**Shortest interatomic distance and band gap of crystals that contain oxygen**

The table below lists shortest interatomic distance and band gap for 8 crystals that contain oxygen. All values are calculated, using PBE in the unnamed plane-wave code.

```
crystal	shortest distance (Å)	band gap (eV)
CoPdO2 (R-3m)	1.912	0.0
LiTaO3 (R3c)	1.924	3.8
IrO2 (rutile)	1.976	0.0
ZnIn2O4 (I-4)	1.996	0.9
HgO (P3_121)	2.032	1.6
RhAgO2 (R-3m)	2.056	0.5
Ag2O (Pn-3m)	2.084	0.0
TeO2 (fluorite)	2.332	0.8
```

Sorting by band gap doesn't put the shortest interatomic distances in any clear order. CoPdO2 has the smallest shortest interatomic distance here, 1.912 Å. At the other end is TeO2, with 2.332 Å.